Take 10 point defects in crystals that contain phosphorus. Their maximum gap near the Fermi level and outward shift of the neighbours, as listed below, were obtained from r2SCAN+D3(BJ)-ATM calculations in the unnamed plane-wave code.

| crystal | crystal structure | defect | max. gap near the Fermi level (eV) | mean outward shift of neighbours (Å) |
|---|---|---|---|---|
| GaIn5Sb2P4 | C222 | In vacancy (site 3 of 3), cell of 23 atoms | 0.451 | -0.2 |
| Al2In2AsP3 | Amm2 | As-on-Al antisite (next to 4 P), cell of 32 atoms | 0.504 | 0.1 |
| Cu4SnP10 | R3m | Cu vacancy (3-fold site), cell of 29 atoms | 0.680 | -0.1 |
| Al2InP3 | P3m1 | P-on-In antisite, −2.4% biaxial strain in the (0001) plane, cell of 24 atoms | 0.743 | -0.1 |
| BaCdPF | P4/nmm | F vacancy, cell of 31 atoms | 1.151 | 0.1 |
| AlP | wurtzite | P-on-Al antisite, cell of 48 atoms | 1.167 | 0.0 |
| ZrPCl | P3m1 | Cl vacancy, +2.4% biaxial strain in the (0001) plane, cell of 26 atoms | 1.332 | 0.1 |
| SrCaCd4P4 | C2/m | Cd vacancy (site 1 of 2), cell of 29 atoms | 1.351 | 0.0 |
| Ga2AsP | Pm | Ga vacancy (site 6 of 6), cell of 23 atoms | 1.379 | -0.1 |
| AlIn3P4 | P-43m | Al-on-In antisite, cell of 32 atoms | 1.786 | -0.1 |

In the table, the Al-on-In antisite in AlIn3P4 has the largest maximum gap near the Fermi level. That value is 1.786 eV. At the other end sits the In vacancy in GaIn5Sb2P4, with 0.451 eV. Now compare the maximum gap near the Fermi level with the outward shift of the neighbours. In this table there is no clear relation between them.